This table lists the band gaps of 17 crystals of space group Cmcm, calculated with HSE06@PBE in GPAW 26.7.0. The crystal structures were relaxed with r2SCAN before these calculations. The mean atomic mass column comes straight from the chemical formula, not from the calculations.

<table>
<tr><th>crystal</th><th>band gap (eV)</th><th>mean atomic mass (u)</th></tr>
<tr><td>Si3Sn</td><td>0.8</td><td>50.74</td></tr>
<tr><td>InPbI3</td><td>2.4</td><td>140.54</td></tr>
<tr><td>CsAgO</td><td>2.6</td><td>85.59</td></tr>
<tr><td>TlI</td><td>2.6</td><td>165.64</td></tr>
<tr><td>PbZrO3</td><td>3.1</td><td>69.28</td></tr>
<tr><td>NaNbO3</td><td>3.6</td><td>32.78</td></tr>
<tr><td>BaMgSO</td><td>3.6</td><td>52.42</td></tr>
<tr><td>BaZr2SnO6</td><td>3.8</td><td>53.45</td></tr>
<tr><td>LiI</td><td>4.9</td><td>66.92</td></tr>
<tr><td>CdSO4</td><td>5.2</td><td>34.74</td></tr>
<tr><td>BaSrZr2O6</td><td>5.3</td><td>50.34</td></tr>
<tr><td>Y3TaO7</td><td>5.4</td><td>50.88</td></tr>
<tr><td>CaZrO3</td><td>5.5</td><td>35.86</td></tr>
<tr><td>SrHfO3</td><td>5.8</td><td>62.82</td></tr>
<tr><td>NaGaF4</td><td>7.3</td><td>28.12</td></tr>
<tr><td>NaAlF4</td><td>9.2</td><td>20.99</td></tr>
<tr><td>NaBF4</td><td>10.6</td><td>18.30</td></tr>
</table>

In most cases, the crystals with a higher mean atomic mass show a smaller band gap. Not every pair fits. The mean atomic mass of SrHfO3 is higher than that of NaNbO3 (62.82 u against 32.78 u), and still the band gap of SrHfO3 is larger (5.8 eV against 3.6 eV). The same happens with LiI and Si3Sn: LiI has the higher mean atomic mass, 66.92 u versus 50.74 u, while its band gap is larger, 4.9 eV versus 0.8 eV. For the 3 crystals that contain fluorine, the mean band gap comes to 9.0 eV. The remaining crystals average 3.9 eV. The largest band gap in the table belongs to NaBF4, at 10.6 eV, and the smallest band gap belongs to Si3Sn, at 0.8 eV. Here the band gap falls steadily as one element moves down its group: NaBF4 10.6 eV, NaAlF4 9.2 eV, NaGaF4 7.3 eV.